Calculations with AM05, run in VASP 6.6.1, provide the formation energy, volume per atom and density of states near the Fermi level of the 12 crystals that contain arsenic listed below. Mean atomic masses are fixed by the chemical formula and therefore require no calculation.

| crystal | structure | formation energy (eV/atom) | volume per atom (Å³) | DOS within 0.2 eV of the Fermi level (states/eV per atom) | mean atomic mass (u) |
|---|---|---|---|---|---|
| SnAs | rock salt | -0.0807 | 23.32 | 0.3 | 96.8 |
| SrZnAl2As | P3m1 | -0.2432 | 22.83 | 0.3 | 56.4 |
| TlPt5As | P4/mmm | -0.1439 | 16.37 | 0.2 | 179.2 |
| TaAs | P-62m | 0.0800 | 19.50 | 0.4 | 127.9 |
| RbSr3AsSe2 | P4/mmm | -1.2497 | 36.35 | 0.2 | 83.0 |
| TiNbAsC | P4/mmm | -0.2296 | 13.83 | 0.5 | 56.9 |
| CdHgAsCl | P3m1 | -0.2175 | 30.19 | 0.2 | 105.8 |
| YAs | rock salt | -1.5526 | 23.79 | 0.1 | 81.9 |
| Zn3As2 | Pn-3m | 0.0645 | 19.97 | 0.2 | 69.2 |
| SiPbAs2 | I-42d | 0.0421 | 24.34 | 0.0 | 96.3 |
| In5Sb4As | R3m | -0.1062 | 33.66 | 0.0 | 113.6 |
| Ti2AsC | R-3m | -0.8582 | 13.08 | 0.8 | 45.7 |

The volume per atom ranges from 13.08 Å³ for Ti2AsC to 36.35 Å³ for RbSr3AsSe2. A larger volume per atom is usually accompanied by a lower density of states near the Fermi level in this table. Not every crystal fits. SnAs has a larger volume per atom than TlPt5As (23.32 Å³ against 16.37 Å³), but a higher density of states near the Fermi level (0.3 states/eV per atom against 0.2 states/eV per atom).